Crystals of the NiAs type, with calculated volume per atom, lattice parameter c and bulk modulus

Below are 9 crystals of the NiAs type. For each, the table gives volume per atom, lattice parameter c and bulk modulus as calculated with PET-OMat-S in UPET.

| crystal | volume per atom (Å³) | c (Å) | bulk modulus (GPa) |
|---|---|---|---|
| ZrSe | 19.972 | 7.58 | 122 |
| MgTe | 26.666 | 6.89 | 46 |
| AlAg | 16.869 | 8.98 | 86 |
| NiS | 13.329 | 5.18 | 129 |
| SiC | 8.485 | 4.76 | 249 |
| MoAs | 16.281 | 6.83 | 170 |
| CoCu | 11.322 | 8.43 | 170 |
| TiAs | 17.757 | 6.17 | 112 |
| CuSn | 19.406 | 5.12 | 66 |

There is a tendency here. Crystals with a higher bulk modulus usually have a smaller volume per atom. ZrSe goes against this: its bulk modulus is higher than that of AlAg (122 GPa against 86 GPa), yet its volume per atom is larger (19.972 Å³ against 16.869 Å³). The largest volume per atom is that of MgTe, at 26.666 Å³. The smallest volume per atom is that of SiC, at 8.485 Å³.